For 7 crystals with the rock-salt structure, we calculate the Fermi velocity and density of states near the Fermi level with MS2, running the calculations in GPAW 26.7.0, and collect the results in the table below. A prior relaxation with PBEsol fixes the crystal structures used here. We take the mean atomic mass straight from each formula rather than from the calculations.

| crystal | mean Fermi velocity (×10⁵ m/s) | mean atomic mass (u) | DOS within 0.2 eV of the Fermi level (states/eV per atom) |
|---|---|---|---|
| FeAs | 4.23 | 65.4 | 1.16 |
| CrN | 2.29 | 33.0 | 0.61 |
| CdTe | 5.81 | 120.0 | 0.39 |
| AlAs | 7.20 | 51.0 | 0.38 |
| TaC | 9.84 | 96.5 | 0.31 |
| HfN | 11.19 | 96.2 | 0.30 |
| ScBi | 6.91 | 127.0 | 0.18 |

No crystal here has a density of states near the Fermi level above that of FeAs, 1.16 states/eV per atom, and none falls below that of ScBi, 0.18 states/eV per atom. Sort the crystals by density of states near the Fermi level, and their Fermi velocities mostly run the other way. The trend does not hold for TaC and ScBi. The density of states near the Fermi level of TaC (0.31 states/eV per atom) exceeds that of ScBi (0.18 states/eV per atom), while the Fermi velocity of TaC (9.84 ×10⁵ m/s) is higher than the 6.91 ×10⁵ m/s of ScBi.